We calculated the density of states near the Fermi level, degree of spin polarisation near the Fermi level and maximum atomic spin moment of 9 crystals that contain arsenic with PBEsol, using SIESTA, and collected the results in the table below.

```
crystal	DOS within 0.2 eV of the Fermi level (states/eV per atom)	degree of spin polarisation (%)	max. spin moment of an atom (μB)
Mn2AsCl (P3m1)	0.847	72.7	4.4
Fe2AsCl (R3m)	0.602	48.5	2.8
Co3As (Pm-3n)	1.535	74.5	1.4
Fe2AsI (R3m)	0.940	17.4	2.3
NbMnAs2 (P-3m1)	0.628	25.2	2.3
VMnAs2 (P-3m1)	0.784	16.8	2.6
CsFe2SiAs (I4mm)	0.848	69.3	1.4
SrMnAgAs2 (I-4m2)	0.251	70.4	3.8
MnRhBiAs (P3m1)	0.641	0.8	3.6
```

For this set of crystals, knowing the degree of spin polarisation near the Fermi level tells us little about the density of states near the Fermi level. A good pair to compare is CsFe2SiAs and SrMnAgAs2. Their degrees of spin polarisation near the Fermi level are close, at 69.3 % and 70.4 %, while their densities of states near the Fermi level are well apart, at 0.848 states/eV per atom and 0.251 states/eV per atom.